This table reports the density of states near the Fermi level and mean nearest-neighbour distance of 11 films with (110) faces, calculated with PBEsol using GPAW.

```json
[
  {"crystal": "BaGe5(110)", "crystal structure": "Imma", "film": "4.2 Å", "DOS within 0.2 eV of the Fermi level (states/eV per atom)": 0.285, "mean nearest-neighbour distance (Å)": 2.6259},
  {"crystal": "Al2Cu(110)", "crystal structure": "antifluorite", "film": "6.1 Å", "DOS within 0.2 eV of the Fermi level (states/eV per atom)": 0.438, "mean nearest-neighbour distance (Å)": 2.4726},
  {"crystal": "ScP(110)", "crystal structure": "rock salt", "film": "5.6 Å", "DOS within 0.2 eV of the Fermi level (states/eV per atom)": 0.441, "mean nearest-neighbour distance (Å)": 2.5826},
  {"crystal": "Al2Pt(110)", "crystal structure": "antifluorite", "film": "10.4 Å", "DOS within 0.2 eV of the Fermi level (states/eV per atom)": 0.452, "mean nearest-neighbour distance (Å)": 2.5158},
  {"crystal": "YAlSi(110)", "crystal structure": "Cmcm", "film": "14.8 Å", "DOS within 0.2 eV of the Fermi level (states/eV per atom)": 0.456, "mean nearest-neighbour distance (Å)": 2.7056},
  {"crystal": "In6CuAg(110)", "crystal structure": "C2/m", "film": "3.9 Å", "DOS within 0.2 eV of the Fermi level (states/eV per atom)": 0.464, "mean nearest-neighbour distance (Å)": 2.6593},
  {"crystal": "TaNb2CN2(110)", "crystal structure": "I4mm", "film": "4.4 Å", "DOS within 0.2 eV of the Fermi level (states/eV per atom)": 0.499, "mean nearest-neighbour distance (Å)": 2.1386},
  {"crystal": "MoC(110)", "crystal structure": "zinc blende", "film": "14.8 Å", "DOS within 0.2 eV of the Fermi level (states/eV per atom)": 0.603, "mean nearest-neighbour distance (Å)": 1.9869},
  {"crystal": "Fe(110)", "crystal structure": "–", "film": "14 Å, Fe at the surface", "DOS within 0.2 eV of the Fermi level (states/eV per atom)": 1.047, "mean nearest-neighbour distance (Å)": 2.4201},
  {"crystal": "Ti2ZnSi(110)", "crystal structure": "Pmmm", "film": "6.7 Å", "DOS within 0.2 eV of the Fermi level (states/eV per atom)": 1.169, "mean nearest-neighbour distance (Å)": 2.6725},
  {"crystal": "Nb(110)", "crystal structure": "bcc", "film": "18.5 Å", "DOS within 0.2 eV of the Fermi level (states/eV per atom)": 1.353, "mean nearest-neighbour distance (Å)": 2.7926}
]
```

- Of all entries, BaGe5(110) has the lowest density of states near the Fermi level at 0.285 states/eV per atom, whereas Nb(110) reaches 1.353 states/eV per atom, the highest density of states near the Fermi level listed.
- For these entries, knowing the mean nearest-neighbour distance does not allow the density of states near the Fermi level to be judged in any clear way.
- For In6CuAg(110) and Ti2ZnSi(110), the mean nearest-neighbour distance is nearly identical (2.6593 Å and 2.6725 Å), whereas the density of states near the Fermi level differs markedly (0.464 states/eV per atom and 1.169 states/eV per atom).